### Density and volume per atom of elemental crystals

Here are 16 elemental crystals with their density and volume per atom. The values come from PBEsol+D3(BJ)+ATM calculations run in GPAW.

| crystal | structure | density (g/cm³) | volume per atom (Å³) |
|---|---|---|---|
| C | C2/m | 2.35 | 8.47 |
| Al | fcc | 2.86 | 15.69 |
| Al | P6_3/mmc | 2.86 | 15.66 |
| C | diamond | 3.58 | 5.57 |
| Sb | R-3m | 7.09 | 28.51 |
| Sb | bcc | 8.12 | 24.90 |
| Fe | bcc | 8.62 | 10.76 |
| Pb | diamond | 8.75 | 39.33 |
| Cu | fcc | 9.52 | 11.08 |
| Co | hcp | 9.61 | 10.18 |
| Ag | bcc | 11.03 | 16.24 |
| Ag | hcp | 11.06 | 16.19 |
| Pd | bcc | 12.32 | 14.34 |
| Au | Cmcm | 19.32 | 16.93 |
| W | bcc | 19.84 | 15.39 |
| Ir | fcc | 23.16 | 13.78 |

Density and volume per atom show no clear connection in this set of crystals. Density is the mean atomic mass divided by the volume per atom. With mass in u and volume in Å³, multiplying by 1.6605 gives g/cm³.